Table of films with (110) faces that contain oxygen with electron affinity, band gap and ionisation energy

The table lists electron affinity, band gap and ionisation energy for 14 films with (110) faces that contain oxygen. We compute all values with HSE06@PBE in GPAW 26.7.0. Before these calculations, another method, PBE, relaxes the crystal structures.

| crystal | crystal structure | film | electron affinity (eV) | band gap (eV) | ionisation energy (eV) |
|---|---|---|---|---|---|
| YNbO4(110) | C2/c | 4.8 Å | 1.6 | 5.79 | 7.4 |
| Si2N2O(110) | Cmc2_1 | 4.7 Å | 3.0 | 4.78 | 7.7 |
| NbBO4(110) | I4_1/amd | 4.4 Å | 4.6 | 4.49 | 9.1 |
| ZnBeO2(110) | I-42d | 7.6 Å | 3.3 | 4.35 | 7.7 |
| MgO(110) | rock salt | 10.5 Å | 2.4 | 3.62 | 6.0 |
| Cs2HgO2(110) | I4/mmm | 12.8 Å | 1.3 | 3.54 | 4.8 |
| Na2HgO2(110) | I4/mmm | 4.9 Å | 2.6 | 3.51 | 6.1 |
| SnSiO4(110) | I4_1/amd | 7.0 Å | 5.9 | 3.33 | 9.2 |
| In2Ge2O7(110) | C2/m | 5.3 Å | 5.6 | 3.22 | 8.8 |
| BaSrO2(110) | P4/mmm | 8.2 Å | 1.1 | 3.18 | 4.2 |
| InHO2(110) | Pmn2_1 | 13.6 Å | 5.0 | 2.82 | 7.8 |
| ZnO(110) | – | 10 Å, Zn at the surface | 4.8 | 2.70 | 7.5 |
| Mg2ZnCdO4(110) | P4mm | 6.6 Å | 3.6 | 2.52 | 6.1 |
| SnO2(110) | rutile | 10.2 Å | 6.5 | 2.11 | 8.6 |

The electron affinity spans from 1.1 eV for BaSrO2(110) to 6.5 eV for SnO2(110). The electron affinity and the ionisation energy tend to rise together here: a larger electron affinity usually comes with a higher ionisation energy. Not every pair follows the pattern. For InHO2(110) and NbBO4(110), the electron affinities are 5.0 eV and 4.6 eV, so InHO2(110) has the larger electron affinity, yet the ionisation energies are 7.8 eV and 9.1 eV, and the ionisation energy of InHO2(110) is the lower one.